Calculated maximum zone-centre phonon frequency without LO shift, minimum optical phonon frequency and band gap for crystals that contain sulfur

The table lists maximum zone-centre phonon frequency without LO shift, minimum optical phonon frequency and band gap for 10 crystals that contain sulfur, calculated with PBEsol in Quantum ESPRESSO. The column for mean atomic mass is derived from the composition alone.

```
crystal	structure	max. phonon at Γ, no LO shift (cm⁻¹)	min. optical phonon at Γ (cm⁻¹)	mean atomic mass (u)	band gap (eV)
K2S	P6_3/mmc	211	39.34	36.75	2.22
ScRhS	half-Heusler	255	191.76	59.98	0.00
ZnCd3SeS3	R3m	288	48.28	72.22	0.98
Mg2TeS	P-4m2	303	84.10	52.07	1.59
Y2S3	P-3m1	309	91.05	54.80	1.61
Na3AgS2	Ibam	320	23.41	40.16	2.20
LiAlS2	I-42d	436	126.06	24.51	3.37
PtS	P4_2/mmc	478	107.62	113.57	0.52
Li2VCuS4	P-42m	499	71.87	32.08	1.23
NaCSN	R3m	2071	86.57	20.27	3.66
```

Band gap and mean atomic mass tend to move in opposite directions in this table. The tendency does not hold for Y2S3 compared with Li2VCuS4. Although the band gap of Y2S3 is larger (1.61 eV against 1.23 eV), its mean atomic mass, 54.80 u, is higher than the 32.08 u of Li2VCuS4. The largest value of band gap is found for NaCSN, the smallest for ScRhS. The two values are 3.66 eV and 0.00 eV. Band gaps calculated with PBEsol are usually smaller than measured ones.